Crystals of three elements: maximum zone-centre phonon frequency without LO shift and mean nearest-neighbour distance

This table lists maximum zone-centre phonon frequency without LO shift and mean nearest-neighbour distance for 7 crystals of three elements. All values were calculated with vdW-DF3-opt1 in Quantum ESPRESSO.

| crystal | structure | max. phonon at Γ, no LO shift (cm⁻¹) | mean nearest-neighbour distance (Å) |
|---|---|---|---|
| H3C4N | P-1 | 3118 | 1.169 |
| Al2PN | P3m1 | 639 | 2.034 |
| AlIn6Sb7 | R3 | 286 | 2.772 |
| KNbS3 | Amm2 | 425 | 2.480 |
| Ca2SiO4 | I4/mmm | 743 | 1.938 |
| CuPd2Sn | P4/mmm | 205 | 2.766 |
| LaAlGa | P-6m2 | 327 | 2.784 |

The maximum zone-centre phonon frequency without LO shift ranges from 205 cm⁻¹ for CuPd2Sn to 3118 cm⁻¹ for H3C4N. Crystals with a higher maximum zone-centre phonon frequency without LO shift mostly have a smaller mean nearest-neighbour distance. LaAlGa and CuPd2Sn run against this tendency. The maximum zone-centre phonon frequency without LO shift of LaAlGa is higher, at 327 cm⁻¹ against 205 cm⁻¹. Yet its mean nearest-neighbour distance is larger, at 2.784 Å against 2.766 Å.